Results for point defects in crystals that contain arsenic: distance to the site's neighbours and change in volume per atom

The table lists the distance to the site's neighbours and change in volume per atom of 10 point defects in crystals that contain arsenic, calculated with GFN1-xTB in tblite.

```
crystal	crystal structure	defect	mean distance to neighbours (Å)	change in volume (%)
Al2Ga2SbAs3	C2	P-doped, cell of 32 atoms	2.3985	-0.5
AlGa2As3	I-4m2	Ge-doped, −1.2% biaxial strain in the (001) plane, cell of 30 atoms	2.5695	0.9
Ga5In2As2P5	R3m	25% Se	2.5527	1.6
InAs	zinc blende	Ge-doped, cell of 32 atoms	2.4003	-0.6
GaAs	zinc blende	6.25% Sb	2.7354	1.6
Al3Ga4As7	R3m	P-doped, cell of 42 atoms	2.4408	-0.4
AlAs	zinc blende	6.25% Bi	2.5910	3.9
In2AsP	P-4m2	C-doped, cell of 24 atoms	2.2840	-4.0
AlGa4As5	I-4	Sn-doped, cell of 40 atoms	2.6951	2.2
Al2AsP	R3m	Ge-doped, −1% biaxial strain in the (0001) plane, cell of 28 atoms	2.5985	1.6
```

Where the distance to the site's neighbours is larger, the change in volume per atom is mostly larger too. Counter to this tendency, the change in volume per atom of GaAs with 6.25% Sb (1.6 %) is smaller than that of AlAs with 6.25% Bi (3.9 %), even though the distance to the site's neighbours of GaAs with 6.25% Sb is larger (2.7354 Å vs 2.5910 Å). The largest distance to the site's neighbours belongs to GaAs with 6.25% Sb (2.7354 Å), the smallest to C-doped In2AsP (2.2840 Å). For the 3 crystals that contain indium, the mean distance to the site's neighbours comes to 2.4123 Å. The remaining crystals average 2.5755 Å.